**Silicon vacancies: defect formation energy, outward shift of the neighbours and maximum shift of a host atom**

This table brings together 15 silicon vacancies and reports their defect formation energy, outward shift of the neighbours and maximum shift of a host atom, which we compute with SevenNet-0 in SevenNet.

```
crystal     crystal structure                                                                defect  defect formation energy (eV)  mean outward shift of neighbours (Å)  max. shift of a host atom (Å)
ZnSiO3                   C2/m                                          Si vacancy, cell of 29 atoms                         11.71                                   0.2                          0.553
Si3N4                   Fd-3m                            Si vacancy (6-fold site), cell of 27 atoms                          7.33                                   0.1                          0.170
NbSi5C6                  P3m1                            Si vacancy (site 5 of 5), cell of 47 atoms                          7.21                                   0.1                          0.167
Rh3Si2                  P-3m1  Si vacancy, −1% biaxial strain in the (0001) plane, cell of 29 atoms                          2.82                                   0.0                          0.135
Mn3Si                   Fm-3m                                          Si vacancy, cell of 31 atoms                          2.79                                   0.0                          0.032
Si7Ge                     R3m                            Si vacancy (site 2 of 7), cell of 31 atoms                          2.56                                   0.2                          0.778
Si                    diamond                                          Si vacancy, cell of 31 atoms                          2.17                                  −0.2                          0.162
Sr2Ni2SiGe               Pmm2                                          Si vacancy, cell of 23 atoms                          1.97                                   0.3                          0.340
LaSi                     Pnma                                          Si vacancy, cell of 31 atoms                          1.62                                   0.1                          0.114
ZrTiSi4                  F222            Si vacancy (next to 9 Si, 3 Ti and 2 Zr), cell of 35 atoms                          1.28                                  −0.1                          1.185
Co3NiSi8                 Pmmm            Si vacancy (next to 3 Co, 1 Ni and 6 Si), cell of 23 atoms                          1.13                                   0.0                          0.257
TiSi2                    Fddd                                          Si vacancy, cell of 35 atoms                          1.13                                   0.0                          0.114
W4Si5Ge3                   Pm                            Si vacancy (site 5 of 5), cell of 23 atoms                          0.78                                   0.0                          0.344
Si4GeSn                C222_1                  Si vacancy (next to 2 Ge and 2 Sn), cell of 23 atoms                          0.77                                  −0.3                          0.349
W2MoSi6                  C222             Si vacancy (next to 3 Mo, 5 Si and 2 W), cell of 35 atoms                          0.53                                   0.0                          0.196
```

We find no clear connection between the maximum shift of a host atom and the defect formation energy among these crystals.